GPAW was used to calculate density, volume per atom and band gap at the PBE+D3(BJ) level for 20 crystals of space group P2_1/m, and the table reports the values obtained.

| crystal | density (g/cm³) | volume per atom (Å³) | band gap (eV) |
|---|---|---|---|
| TiSnSe4 | 5.7 | 23.371 | 0.0 |
| MoTeSe | 7.5 | 22.186 | 0.0 |
| CdSCl | 4.5 | 22.177 | 0.0 |
| InSbTe2Se | 6.5 | 28.972 | 0.0 |
| MoSnSe4 | 6.5 | 22.501 | 0.0 |
| TiMoTe4 | 7.3 | 24.905 | 0.0 |
| PtSeS | 9.2 | 18.517 | 0.0 |
| WMoTe4 | 9.0 | 24.259 | 0.0 |
| ReMoSe4 | 8.3 | 19.957 | 0.0 |
| MoTe2 | 8.1 | 24.033 | 0.0 |
| ZrSe3 | 5.9 | 22.994 | 0.0 |
| Hf2TeSe3 | 7.8 | 25.462 | 0.0 |
| CuSbSe2 | 6.3 | 22.651 | 0.0 |
| GeSnSe2S2 | 5.1 | 22.347 | 0.4 |
| Mo2SeS3 | 5.7 | 17.903 | 0.7 |
| In2SeS | 5.8 | 24.422 | 0.7 |
| Ga2SeS | 4.7 | 22.340 | 0.9 |
| HfTiN2Cl2 | 5.0 | 17.937 | 1.1 |
| HfTiBr2N2 | 5.8 | 19.657 | 1.1 |
| Al2SeS | 3.0 | 23.039 | 1.5 |

The largest value of density is found for PtSeS, the smallest for Al2SeS. The two values are 9.2 g/cm³ and 3.0 g/cm³. Crystals with a larger band gap mostly have a lower density. The tendency does not hold for In2SeS compared with CdSCl. Although the band gap of In2SeS is larger (0.7 eV against 0.0 eV), its density, 5.8 g/cm³, is higher than the 4.5 g/cm³ of CdSCl. For Al2SeS 3.0 g/cm³, Ga2SeS 4.7 g/cm³, In2SeS 5.8 g/cm³, which differ only in one element taken from successive periods of the same group, each step down the group raises the density. Of the crystals in the table, 6 contain tellurium. Their mean density is 7.7 g/cm³, compared with 5.8 g/cm³ for the others. Band gaps calculated with PBE+D3(BJ) are usually smaller than measured ones.